Listed below are 10 crystals of three elements together with their mean nearest-neighbour distance and band gap. All values were calculated with rev-vdW-DF2 using VASP 6.6.1.

| crystal | mean nearest-neighbour distance (Å) | band gap (eV) |
|---|---|---|
| GeSnS2 (P2_1/c) | 2.5107 | 1.015 |
| CuSn5O6 (P4mm) | 2.1705 | 0.000 |
| TaMo3Te8 (P-6m2) | 2.7498 | 0.000 |
| HfPtSe4 (P2_1/m) | 2.5772 | 0.484 |
| Nb3MoS8 (Pmm2) | 2.4505 | 0.000 |
| AgBiS2 (P3m1) | 2.5577 | 1.309 |
| SiGe5Sn4 (Imm2) | 2.5951 | 0.000 |
| NaBiS2 (R-3m) | 2.8599 | 1.455 |
| In2Ge4O11 (P-1) | 1.7985 | 0.858 |
| Mo4Te7Se (Pm) | 2.6844 | 0.658 |

For HfPtSe4 and AgBiS2, almost equal values of mean nearest-neighbour distance are found, 2.5772 Å and 2.5577 Å, while the band gap differs clearly: 0.484 eV against 1.309 eV. When the mean nearest-neighbour distance and the band gap are compared across the table, no consistent relation is found.